Computed ionisation energy and band gap across films with (10-10) faces

This table gives the ionisation energy and band gap of 16 films with (10-10) faces as calculated with HSE06@PBE in GPAW 26.7.0. Lattice and atomic positions were taken from an earlier relaxation carried out with r2SCAN.

```
crystal           crystal structure    film  ionisation energy (eV)  band gap (eV)
KAlMo2O8(10-10)               P-3m1   4.9 Å                   7.482           2.01
MgO(10-10)                 wurtzite   8.6 Å                   6.765           4.49
AlGa5N6(10-10)                 P31m   9.5 Å                   6.742           3.27
CsICl2(10-10)                  R-3m   5.4 Å                   6.575           3.20
MgTe(10-10)                wurtzite   7.9 Å                   6.301           3.30
CdSe(10-10)                wurtzite  14.9 Å                   6.228           1.77
Al2GaB3N6(10-10)               P31m   4.3 Å                   5.864           3.22
YAuO2(10-10)               P6_3/mmc   9.2 Å                   5.833           3.39
AlAs(10-10)                wurtzite   7.0 Å                   5.816           2.36
ZnPbSeS(10-10)               P6_3mc   3.4 Å                   5.768           2.18
CdPbSe2(10-10)               P6_3mc   7.3 Å                   5.739           2.09
CdPbSeS(10-10)               P6_3mc   3.6 Å                   5.594           2.09
Ga2InP3(10-10)               P6_3mc   6.8 Å                   5.541           1.98
InP(10-10)                 wurtzite  10.8 Å                   5.535           1.63
KBiS2(10-10)                   R-3m   7.2 Å                   5.100           1.05
Mg3Se2S(10-10)                P-3m1  13.1 Å                   5.087           1.76
```

The band gap and the ionisation energy move mostly in the same direction: a larger band gap usually goes with a higher ionisation energy. YAuO2(10-10) and KAlMo2O8(10-10) go against this tendency: YAuO2(10-10) has the larger band gap (3.39 eV against 2.01 eV), yet its ionisation energy is lower, 5.833 eV against 7.482 eV. KAlMo2O8(10-10) and Ga2InP3(10-10) have nearly the same band gap, 2.01 eV and 1.98 eV, but clearly different ionisation energy: 7.482 eV against 5.541 eV. The band gap spans from 1.05 eV for KBiS2(10-10) to 4.49 eV for MgO(10-10).